For 6 point defects in crystals that contain manganese, the maximum gap near the Fermi level, distance to the site's neighbours and substitution energy given below were calculated with PBEsol, using GPAW 26.7.0.

```
crystal,crystal structure,defect,max. gap near the Fermi level (eV),mean distance to neighbours (Å),substitution energy (eV)
MnZnS2,P3m1,"Sn-doped, cell of 36 atoms",0.32,2.69,0.689
MnF2,P4_2/mnm,"Ni-doped, cell of 24 atoms",0.95,2.03,1.656
Mn2SeS,R-3m,"Br-doped, cell of 28 atoms",0.48,2.86,0.213
MnGeO3,R-3,"Bi-doped, cell of 40 atoms",0.73,2.29,2.839
MnSe,R-3m,"P-doped, cell of 28 atoms",0.27,2.38,0.595
MnGa2Se4,I-4,"Ag-doped, cell of 35 atoms",0.59,2.58,0.668
```

In general, the substitution energy is lower where the distance to the site's neighbours is larger. Sn-doped MnZnS2 and P-doped MnSe are one exception. Sn-doped MnZnS2 has the larger distance to the site's neighbours of the two, 2.69 Å compared with 2.38 Å, while its substitution energy, 0.689 eV, is higher than that of P-doped MnSe, 0.595 eV. Averaged over the 3 crystals that contain selenium, the substitution energy is 0.492 eV. Over the other crystals it is 1.728 eV. The highest and lowest values of the substitution energy are those of Bi-doped MnGeO3 (2.839 eV) and Br-doped Mn2SeS (0.213 eV).

The defects considered are neutral. Their energies are given with respect to exchange of atoms with the pure elements.